Here we compare volumes per atom for 10 crystals of space group Fmm2. The values come from calculations with r2SCAN, run in VASP. One column is different. The mean atomic mass comes from the formula, not from the calculations.

```
crystal      mean atomic mass (u)  volume per atom (Å³)
Si3Ge                       39.22                21.848
Si2SnC                      46.72                18.655
Li2NbSe2                    52.95                20.662
TaNb3N4                     64.46                10.850
Cs4Si3S3                    71.21                35.819
Cs4Ge3S3                    84.57                36.928
Cs4Sn3S3                    98.40                41.427
Nb2WMo2                    112.31                16.574
Mg2Pb2Te3Se                115.60                38.134
Co3Ir5Mo8                  119.09                14.077
```

In this table, volume per atom and mean atomic mass show no clear relation. Split the table in two. The 3 crystals that contain sulfur average 38.058 Å³ in volume per atom, the others 20.114 Å³. Replace one element by the next one down its group: Cs4Si3S3 35.819 Å³, Cs4Ge3S3 36.928 Å³, Cs4Sn3S3 41.427 Å³. Each step raises the volume per atom. Volume per atom spans from 10.850 Å³ for TaNb3N4 to 41.427 Å³ for Cs4Sn3S3. So Cs4Sn3S3 has the largest volume per atom and TaNb3N4 the smallest volume per atom.